The table below lists the minimum direct gap and density of 9 crystals that contain titanium, calculated with GFN1-xTB in tblite 0.8.0.

| crystal | structure | minimum direct gap (eV) | density (g/cm³) |
|---|---|---|---|
| TiGe3C4 | P3m1 | 1.316 | 5.34 |
| ZrHfTi2S8 | Cmm2 | 0.321 | 4.23 |
| TiSi5N8 | R-3m | 0.417 | 3.99 |
| TiSi5N8 | F-43m | 1.509 | 3.93 |
| TiSi2N4 | I-42d | 1.087 | 3.68 |
| TiSi2N4 | Cc | 1.079 | 3.65 |
| TiSi5N8 | I-4 | 1.368 | 3.43 |
| TiSi4C5 | I-4m2 | 0.885 | 3.24 |
| TiSi5C6 | R3 | 1.071 | 3.17 |

In this table, the minimum direct gap and the density show no clear relation to each other. In the table, TiGe3C4 has the highest density and TiSi5C6 the lowest, with values of 5.34 g/cm³ and 3.17 g/cm³ respectively.